# Aluminium vacancies and their gap between filled and empty levels, maximum atomic spin moment, outward shift of the neighbours and defect formation energy

We ran r2SCAN calculations in VASP 6.6.1 for 15 aluminium vacancies. The table shows the resulting gap between filled and empty levels, maximum atomic spin moment, outward shift of the neighbours and defect formation energy.

| crystal | crystal structure | defect | gap between filled and empty levels (eV) | max. spin moment of an atom (μB) | mean outward shift of neighbours (Å) | defect formation energy (eV) |
|---|---|---|---|---|---|---|
| Al2SiO5 | Pnma | Al vacancy (4-fold site), cell of 31 atoms | 1.065 | 0.731 | 0.11 | 13.3 |
| AlGa2InO6 | R3 | Al vacancy, cell of 39 atoms | 0.063 | 0.525 | 0.21 | 13.5 |
| Al5GaN6 | P3m1 | Al vacancy (site 1 of 5), cell of 47 atoms | 0.334 | 0.523 | 0.21 | 9.1 |
| Al3Ga2InN6 | Cm | Al vacancy (site 1 of 3), cell of 35 atoms | 0.317 | 0.517 | 0.22 | 9.4 |
| ZnAl4CdO8 | F-43m | Al vacancy, cell of 27 atoms | 0.000 | 0.478 | 0.22 | 12.1 |
| LaYAl2O6 | Imm2 | Al vacancy, cell of 39 atoms | 0.000 | 0.471 | 0.12 | 13.2 |
| AlF3 | ReO3 type | Al vacancy, cell of 31 atoms | 0.208 | 0.411 | 0.00 | 19.7 |
| LuAl3O6 | R3 | Al vacancy (site 2 of 3), cell of 39 atoms | 0.000 | 0.383 | 0.20 | 12.3 |
| AlGaS3 | Cm | Al vacancy (4-fold site), cell of 29 atoms | 0.599 | 0.375 | -0.04 | 5.3 |
| Al2O3 | R-3 | Al vacancy (site 1 of 3), cell of 39 atoms | 0.000 | 0.320 | 0.13 | 13.3 |
| Sc3Al4GaN8 | Cm | Al vacancy (site 1 of 4), cell of 31 atoms | 0.736 | 0.304 | 0.54 | 8.8 |
| Al2AsP | R3m | Al vacancy (next to 1 As and 3 P), cell of 27 atoms | 0.291 | 0.302 | 0.06 | 5.2 |
| Al2CdSe4 | I-4 | Al vacancy (site 1 of 2), cell of 34 atoms | 0.743 | 0.286 | -0.46 | 4.7 |
| Al2Se3 | Cc | Al vacancy (site 2 of 2), cell of 29 atoms | 0.227 | 0.222 | -0.21 | 1.9 |
| ScAlN2 | P4/mmm | Al vacancy, cell of 31 atoms | 0.000 | 0.085 | 0.23 | 6.6 |

As a rule, a higher defect formation energy comes with a larger maximum atomic spin moment. There may be exceptions. The trend is not strict. For the Al vacancy in Al2O3 the defect formation energy is 13.3 eV, for the Al vacancy in Al5GaN6 it is 9.1 eV. So the Al vacancy in Al2O3 has the higher defect formation energy. But the maximum atomic spin moment of the Al vacancy in Al2O3 (0.320 μB) is smaller than that of the Al vacancy in Al5GaN6 (0.523 μB).

Each defect is neutral. Its energy counts atoms that are exchanged with the pure elements.